### Comparison of point defects in crystals that contain carbon by maximum shift of a host atom and defect formation energy

For 11 point defects in crystals that contain carbon, the table gives the maximum shift of a host atom and defect formation energy. These are calculated values, obtained with PET-OMAD-S in UPET 0.3.1.

| crystal | crystal structure | defect | max. shift of a host atom (Å) | defect formation energy (eV) |
|---|---|---|---|---|
| TaNbCN | P6_3mc | C-on-N antisite, −0.8% biaxial strain in the (0001) plane, cell of 32 atoms | 0.0 | 1.33 |
| Si4GeC3 | P-43m | Si-on-Ge antisite, cell of 32 atoms | 0.0 | −0.27 |
| ScHf2C3 | P-3m1 | Sc-on-Hf antisite, cell of 24 atoms | 0.0 | 1.58 |
| Nb2CN | R-3m | C-on-N antisite, cell of 28 atoms | 0.0 | 1.35 |
| Ti2GaC | P6_3/mmc | Ti-on-Ga antisite, cell of 32 atoms | 0.1 | 1.30 |
| W2C | Pbcn | W vacancy, cell of 23 atoms | 0.1 | 2.30 |
| TiTaNb2C4 | P4mm | C vacancy (next to 5 Nb and 1 Ti), cell of 31 atoms | 0.1 | 0.31 |
| TaNbC2 | P-6m2 | Ta interstitial, cell of 33 atoms | 0.2 | 3.94 |
| Al8Si3C3 | C2/m | Si vacancy (7-fold site), cell of 27 atoms | 0.4 | 0.39 |
| Si7C | P-43m | Si vacancy (next to 1 C), cell of 31 atoms | 0.4 | 2.20 |
| Si3C | P-4m2 | Si vacancy (next to 2 C), cell of 31 atoms | 0.5 | 0.95 |

At 3.94 eV, the Ta interstitial in TaNbC2 tops the table in defect formation energy, while the Si-on-Ge antisite in Si4GeC3 sits at the bottom with −0.27 eV. There is no clear trend linking the defect formation energy to the maximum shift of a host atom in this set.

Defect energies are given for neutral defects, with atoms exchanged with the pure elements.